The table lists the effective electron mass and density of 12 crystals that contain nitrogen, calculated with PBE+D3(BJ) in VASP. Calculations of this kind do not show whether all of these crystals can be made, and some of them exist only on paper.

```
crystal       structure  electron mass (mₑ)  density (g/cm³)
AlB7N8             Amm2               0.611            2.327
AlB7N8             Fmm2               0.933            2.364
CaMgHN           I4_1md               0.804            2.537
Al2AsNO8           P222               0.692            2.602
ScBN2                R3               0.417            2.984
AlN            wurtzite               0.304            3.272
AlBN2             P-4m2               0.423            3.396
Al4B4SbAs3N4      P-6m2               0.218            3.644
Sr6AlGaN6           P-6               0.198            4.422
LiInNF              R3m               0.218            5.026
In2NCl              R3m               0.356            5.186
Ga2InBN4             Cm               0.188            6.087
```

Crystals with a larger effective electron mass mostly have a lower density. In2NCl and Al4B4SbAs3N4 go the other way. In2NCl has the larger effective electron mass, 0.356 mₑ against 0.218 mₑ, and still its density is higher, 5.186 g/cm³ against 3.644 g/cm³. The tendency also fails for CaMgHN relative to AlB7N8 (Amm2). The effective electron mass of CaMgHN is larger, at 0.804 mₑ against 0.611 mₑ, but its density is higher, at 2.537 g/cm³ against 2.327 g/cm³. Averaged over the 3 crystals that contain indium, the effective electron mass is 0.254 mₑ. The other crystals average 0.511 mₑ.